## Table of distance to the site's neighbours and change in volume per atom for titanium-doped crystals that contain tin

Below are the distance to the site's neighbours and change in volume per atom for 10 titanium-doped crystals that contain tin. I computed every value with PET-OMat-S in UPET.

| crystal | crystal structure | defect | mean distance to neighbours (Å) | change in volume (%) |
|---|---|---|---|---|
| GeSn3O8 | P2 | Ti-doped, cell of 24 atoms | 1.9888 | −2.092 |
| Mg2SiSnO6 | R3 | Ti-doped, cell of 40 atoms | 1.9977 | −1.295 |
| BaSnO3 | cubic perovskite | Ti-doped, cell of 40 atoms | 2.0241 | −1.357 |
| ZnSnBi2O6 | R3 | Ti-doped, cell of 40 atoms | 2.0536 | −2.119 |
| Cu2ZnSnS4 | I-42m | Ti-doped, cell of 40 atoms | 2.3186 | −1.153 |
| Cu2ZnSnSe4 | I-42m | Ti-doped, cell of 40 atoms | 2.4474 | −1.165 |
| Sn2TeS3 | Ima2 | Ti-doped, cell of 24 atoms | 2.5936 | −1.614 |
| GeSn | P3m1 | Ti-doped, cell of 24 atoms | 2.6624 | −2.064 |
| Ni3Sn2S2 | R-3m | Ti-doped, cell of 28 atoms | 2.7003 | −2.513 |
| ZrHfSn | P-62m | Ti-doped, cell of 27 atoms | 2.7827 | −0.787 |

In these crystals the distance to the site's neighbours and the change in volume per atom look unrelated. The change in volume per atom runs from −2.513 % for Ti-doped Ni3Sn2S2 up to −0.787 % for Ti-doped ZrHfSn. Ti-doped BaSnO3 and Ti-doped ZnSnBi2O6 have nearly the same distance to the site's neighbours (2.0241 Å and 2.0536 Å), but clearly different changes in volume per atom (−1.357 % and −2.119 %).